Table of change in volume per atom, distance to the site's neighbours and density of states near the Fermi level for point defects in crystals that contain silicon

The table below lists the change in volume per atom, distance to the site's neighbours and density of states near the Fermi level of 13 point defects in crystals that contain silicon. All values were calculated with PBEsol in VASP 6.6.1.

| crystal | crystal structure | defect | change in volume (%) | mean distance to neighbours (Å) | DOS within 0.4 eV of the Fermi level (states/eV per atom) |
|---|---|---|---|---|---|
| Si | I4_1/amd | Pb-doped, cell of 32 atoms | 4.0 | 2.860 | 0.4 |
| CoNiPdSi6 | P3m1 | Pt-doped, cell of 36 atoms | 1.8 | 2.469 | 0.2 |
| CoIrSi4 | P4/mmm | Au-doped, cell of 24 atoms | 1.7 | 2.541 | 0.3 |
| NbSi2 | P6_422 | 16.7% As | 1.7 | 2.868 | 0.3 |
| Hf3Ti4TaSi8 | Pm | 12.5% Al | 1.5 | 2.638 | 0.4 |
| Si3Ge2SnC2 | Pmm2 | B-doped, cell of 32 atoms | 1.2 | 2.038 | 0.2 |
| LaRu3Si2 | P6/mmm | Ba-doped, cell of 36 atoms | 1.2 | 3.416 | 0.6 |
| W3MoSi8 | P2/m | 6.25% As | 1.0 | 2.649 | 0.2 |
| LaCu2Si2 | I4/mmm | As-doped, cell of 25 atoms | 0.6 | 2.510 | 0.2 |
| TaNbSi4 | P2 | 4.17% Al | 0.5 | 2.850 | 0.3 |
| ZrCoNiSi2 | I-4m2 | Hf-doped, cell of 25 atoms | −0.3 | 2.951 | 0.7 |
| WSi2 | I4/mmm | Cr-doped, −1.2% biaxial strain in the (001) plane, cell of 27 atoms | −0.5 | 2.557 | 0.1 |
| Si3Ge2C | Imm2 | 25% P | −2.5 | 2.317 | 0.2 |

Ba-doped LaRu3Si2 came out with the largest distance to the site's neighbours, 3.416 Å, and B-doped Si3Ge2SnC2 with the smallest distance to the site's neighbours, 2.038 Å. I found that a larger distance to the site's neighbours usually went together with a higher density of states near the Fermi level. An exception to this was W3MoSi8 with 6.25% As: its distance to the site's neighbours (2.649 Å) was larger than that of Au-doped CoIrSi4 (2.541 Å), but its density of states near the Fermi level (0.2 states/eV per atom) was lower than that of Au-doped CoIrSi4 (0.3 states/eV per atom).